For 9 films that contain selenium I ran PET-OMAD-S calculations in UPET 0.3.1. The table gives the resulting mean nearest-neighbour distance and surface energy.

| crystal | crystal structure | film | mean nearest-neighbour distance (Å) | surface energy (J/m²) |
|---|---|---|---|---|
| NaMo3Se3(0001) | P6_3/m | 11.3 Å | 2.64 | 1.03 |
| TaPbSe2(11-20) | P-6m2 | 7.0 Å | 2.63 | 0.89 |
| Ca2TeSe(11-20) | R-3m | 4.4 Å | 2.81 | 0.59 |
| ZnCuSe2(11-20) | R3m | 5.8 Å | 2.34 | 0.46 |
| Mg4TeSe3(11-20) | R3m | 6.5 Å | 2.55 | 0.44 |
| Zn2CdSeS2(100) | Imm2 | 7.9 Å | 2.34 | 0.40 |
| Na2Se(110) | antifluorite | 19.3 Å | 2.90 | 0.37 |
| Pb2SeS(100) | P4/nmm | 4.3 Å | 2.76 | 0.26 |
| ZnHgTeSe(11-20) | P3m1 | 8.5 Å | 2.52 | 0.08 |

In this table the mean nearest-neighbour distance does not follow the surface energy in any clear way. I split the table: 3 crystals contain zinc, with a mean surface energy of 0.31 J/m². The rest have a mean of 0.60 J/m². NaMo3Se3(0001) has the highest surface energy in the table, 1.03 J/m². ZnHgTeSe(11-20) has the lowest, 0.08 J/m².